# Computed lattice parameter a and density across crystals with the rock-salt structure

For 8 crystals with the rock-salt structure, the table gives lattice parameter a and density. The values come from PBE+D3(BJ) calculations that I run in VASP. The mean atomic mass is not a calculated result. It follows from the formula alone.

```
crystal  mean atomic mass (u)  a (Å)  density (g/cm³)
SnTe                    123.2   6.31             6.52
CaSe                     59.5   5.88             3.90
YAs                      81.9   5.76             5.70
EuS                      92.0   5.75             6.42
AgBr                     93.9   5.73             6.63
YS                       60.5   5.47             4.92
WGe                     128.2   5.11            12.74
WC                       97.9   4.35            15.76
```

The density ranges from 3.90 g/cm³ for CaSe up to 15.76 g/cm³ for WC. I see a tendency for the density to be higher in crystals whose mean atomic mass is higher. Against this tendency, SnTe has a higher mean atomic mass than AgBr (123.2 u against 93.9 u) and yet a lower density (6.52 g/cm³ against 6.63 g/cm³).